## Maximum instantaneous d-shell moment, Sommerfeld coefficient and maximum lasting d-shell moment for a set of crystals of four elements

For 8 crystals of four elements, the table gives maximum instantaneous d-shell moment, Sommerfeld coefficient and maximum lasting d-shell moment. The values come from PBEsol+DMFT calculations that I run in w2dynamics. I relaxed the crystal structures beforehand with r2SCAN+D3(BJ), a different method from the one behind these values. The calculations assume a paramagnet at 600 K. No calculation goes into the mean atomic mass. The formula fixes it.

| crystal | structure | max. instantaneous moment of a d shell (μB) | mean atomic mass (u) | Sommerfeld coefficient γ (mJ/(K²·mol of atoms)) | max. lasting moment of a d shell (μB) |
|---|---|---|---|---|---|
| Hf2VTe2S4 | C2/m | 2.28 | 87.93 | 5.3 | 1.750 |
| NbPt2Te3Se3 | P3m1 | 1.79 | 122.53 | 1.8 | 0.373 |
| V2WSe4S2 | P3m1 | 1.86 | 73.97 | 3.1 | 0.552 |
| TiWSe2S2 | P3m1 | 1.48 | 75.63 | 0.6 | 0.062 |
| ZrHfV2Se8 | C2/m | 2.03 | 83.61 | 4.7 | 1.108 |
| TiMoSe2S2 | P3m1 | 1.75 | 60.98 | 0.4 | 0.050 |
| Zr2TiVS8 | P-3m1 | 1.90 | 44.81 | 3.5 | 0.930 |
| NbW2MoS8 | Pmm2 | 1.74 | 67.75 | 0.6 | 0.120 |

I see a tendency for the Sommerfeld coefficient to be larger in crystals whose maximum lasting d-shell moment is larger. Averaged over the crystals that contain vanadium, 4 in all, the Sommerfeld coefficient is 4.2 mJ/(K²·mol of atoms). For the rest it is 0.8 mJ/(K²·mol of atoms). TiMoSe2S2 has the smallest Sommerfeld coefficient, 0.4 mJ/(K²·mol of atoms), and Hf2VTe2S4 the largest, 5.3 mJ/(K²·mol of atoms).

These calculations do not show whether all of these crystals can be made, and some of them exist only on paper.